# Table of substitution energy and maximum atomic spin moment, point defects in crystals that contain fluorine

Below are the substitution energy and maximum atomic spin moment of 16 point defects in crystals that contain fluorine, each obtained from a PBE calculation in Quantum ESPRESSO.

| crystal | crystal structure | defect | substitution energy (eV) | max. spin moment of an atom (μB) |
|---|---|---|---|---|
| Cs2RbF3 | Fmmm | Se-doped, −1.2% biaxial strain in the (110) plane, cell of 30 atoms | 5.04 | 0.70 |
| Mn2NF | R-3m | O-doped, cell of 28 atoms | -0.31 | 3.43 |
| KBe2BO3F2 | R32 | Si-doped, cell of 36 atoms | 2.28 | 0.09 |
| Cs3AlF6 | Fm-3m | O-doped, cell of 40 atoms | 4.16 | 0.73 |
| CoNiF4 | Cmmm | Fe-doped, cell of 24 atoms | -0.68 | 3.54 |
| CaF2 | fluorite | O-doped, cell of 24 atoms | 4.55 | 0.81 |
| CrF3 | R-3c | H-doped, cell of 32 atoms | 4.12 | 2.29 |
| LiPF6 | R-3 | Ge-doped, +3% biaxial strain in the (0001) plane, cell of 32 atoms | 4.07 | 0.11 |
| RbAlF4 | P4/mbm | Zn-doped, cell of 24 atoms | 7.62 | 0.24 |
| MgF2 | P4_2/mnm | O-doped, +1.5% biaxial strain in the (001) plane, cell of 24 atoms | 3.86 | 0.80 |
| CaSnF6 | R-3 | In-doped, cell of 32 atoms | 3.62 | 0.14 |
| AlTlF4 | I4/mcm | Ge-doped, cell of 24 atoms | 6.50 | 0.23 |
| LiBiF6 | R-3 | Hf-doped, cell of 32 atoms | -6.92 | 0.14 |
| CdCuF4 | I4/mcm | Ag-doped, cell of 24 atoms | 1.32 | 0.71 |
| CaAlF5 | C2/c | Pb-doped, cell of 28 atoms | 7.09 | 0.17 |
| LiF | I4/mmm | Hg-doped, +0.5% biaxial strain in the (001) plane, cell of 32 atoms | 6.59 | 0.22 |

Si-doped KBe2BO3F2 sits at the bottom in maximum atomic spin moment with 0.09 μB. Fe-doped CoNiF4 sits at the top with 3.54 μB. The maximum atomic spin moment and the substitution energy show no consistent connection here.

Defects are neutral. Energies refer to atoms exchanged with the pure elements.